Calculations with GPAW 26.7.0 at the PBEsol level furnish the band gap and ionisation energy of the 14 films that contain oxygen collected in the following table. The calculations start from structures that had been relaxed with r2SCAN.

\begin{tabular}{lrrrr}
\hline
crystal & crystal structure & film & band gap (eV) & ionisation energy (eV) \\
\hline
ZnCdO2(11-20) & P3m1 & 5.1 Å & 1.08 & 5.804 \\
ZnO(10-10) & wurtzite & 5.7 Å & 1.30 & 5.911 \\
ZrHfTi2O8(100) & Imm2 & 10.1 Å & 1.77 & 7.118 \\
AgReO4(001) & I4\_1/a & 11.3 Å & 1.84 & 7.077 \\
LaCuO2(11-20) & R-3m & 9.6 Å & 1.89 & 3.431 \\
MgZnO2(11-20) & P3m1 & 8.2 Å & 2.07 & 5.724 \\
HfSnO4(110) & I4\_1md & 7.2 Å & 2.24 & 7.795 \\
NaNO2(100) & Imm2 & 7.1 Å & 2.39 & 5.512 \\
HfTiO4(010) & P2\_12\_12 & 7.6 Å & 2.50 & 6.524 \\
PbHBrO(100) & Pnma & 10.9 Å & 2.68 & 6.303 \\
Ga2O3(0001) & R-3c & 6.7 Å & 3.03 & 7.112 \\
PbSO3(010) & P2\_1/m & 5.3 Å & 3.26 & 5.862 \\
SiGeO4(010) & Pc & 7.1 Å & 3.35 & 7.613 \\
MgO(001) & – & 8 Å, Mg at the surface & 3.80 & 5.381 \\
\hline
\end{tabular}

The band gap is largest for MgO(001), with 3.80 eV, and smallest for ZnCdO2(11-20), with 1.08 eV. The ionisation energy does not appear to follow the band gap in any consistent way here. Averaged over the 3 crystals that contain zinc, the band gap is 1.48 eV, compared with 2.61 eV for the others.